### Calculated maximum gap near the Fermi level, distance to the site's neighbours and change in volume per atom for point defects in crystals that contain titanium

Here we compare maximum gap near the Fermi level, distance to the site's neighbours and change in volume per atom for 8 point defects in crystals that contain titanium. The values come from calculations with PBEsol, run in VASP.

\begin{tabular}{lrrrrr}
\hline
crystal & crystal structure & defect & max. gap near the Fermi level (eV) & mean distance to neighbours (Å) & change in volume (\%) \\
\hline
Ba2TiMnO6 & Fm-3m & Na-doped, cell of 40 atoms & 0.8 & 2.75 & -0.8 \\
TiNiSn & half-Heusler & Nb-doped, cell of 24 atoms & 0.5 & 2.53 & 0.4 \\
TiCdAsP & R3m & 12.5\% O & 0.5 & 2.39 & -1.8 \\
MgTi2CdO6 & R3 & Zr-doped, cell of 40 atoms & 3.2 & 2.09 & 1.8 \\
Li4TiO4 & Cmcm & Pb-doped, cell of 36 atoms & 2.7 & 2.06 & 2.8 \\
BaSrTi2O6 & R3m & 16.7\% N & 0.6 & 2.01 & 1.4 \\
TiC & zinc blende & 6.25\% N & 0.3 & 2.00 & -0.7 \\
SrTiO3 & cubic perovskite & Nb-doped, cell of 40 atoms & 1.9 & 1.96 & 1.3 \\
\hline
\end{tabular}

- Crystals with a larger change in volume per atom mostly have a larger maximum gap near the Fermi level as well. The trend is not strict.
- Take Nb-doped TiNiSn and Na-doped Ba2TiMnO6. Nb-doped TiNiSn has the larger change in volume per atom, 0.4 % against −0.8 %. But its maximum gap near the Fermi level is smaller, 0.5 eV against 0.8 eV.
- Group the crystals by whether they contain oxygen. There are 5 that do, with a mean change in volume per atom of 1.3 %. The others have a mean of −0.7 %.
- Pb-doped Li4TiO4 has the largest change in volume per atom in the table, at 2.8 %. TiCdAsP with 12.5% O has the smallest change in volume per atom, at −1.8 %.